Listed below are the minimum optical phonon frequency and maximum zone-centre phonon frequency without LO shift of 9 crystals of space group Cmmm, as calculated using PET-OMat-S and the UPET code.

```
crystal     min. optical phonon at Γ (cm⁻¹)  max. phonon at Γ, no LO shift (cm⁻¹)
CrSnO4                               -192.5                                   717
Mn2Co2N                               105.2                                   559
Mn2Ni2N                               -93.6                                   510
NbCrS4                                 35.0                                   389
TiAl3                                 164.1                                   368
Co2NiRuSi8                             58.8                                   348
MgSc2V2Cd                              80.2                                   263
V2Se5                                 -91.7                                   242
AgW                                   -57.0                                   169
```

The minimum optical phonon frequency and the maximum zone-centre phonon frequency without LO shift appear to be unrelated in this table. The minimum optical phonon frequency ranges from -192.5 cm⁻¹ for CrSnO4 to 164.1 cm⁻¹ for TiAl3. In the phonon frequencies listed in the table, negative values denote imaginary frequencies. An imaginary frequency indicates that the structure is not stable in this form.